A table of crystals of space group R-3m with their net spin moment per atom and density

Let us work through a set of 11 crystals of space group R-3m. Their net spin moment per atom and density were calculated with VASP at the PBE level and are listed below.

| crystal | net moment per atom (μB) | density (g/cm³) |
|---|---|---|
| Sm | 6.6 | 6.5 |
| Mn2CdFe4Sn | 1.8 | 8.4 |
| Fe2Co3Ni3 | 1.5 | 8.6 |
| AlInCo4Ru2 | 1.1 | 9.0 |
| NdCuO2 | 0.8 | 5.8 |
| NaNdS2 | 0.8 | 3.9 |
| CrAgO2 | 0.8 | 6.5 |
| Ba3Cr2O8 | 0.2 | 5.1 |
| Mg6CuS7 | 0.1 | 3.0 |
| Zr2TiAl | 0.0 | 5.4 |
| MnTe | 0.0 | 6.3 |

In most rows, the density is higher when the net spin moment per atom is larger. This is a tendency rather than a strict rule. Compare NaNdS2 and MnTe. NaNdS2 has the larger net spin moment per atom, 0.8 μB against 0.0 μB. But its density, 3.9 g/cm³, is lower than the 6.3 g/cm³ of MnTe. If we sort by density, AlInCo4Ru2 comes out on top with 9.0 g/cm³ and Mg6CuS7 ends up last with 3.0 g/cm³.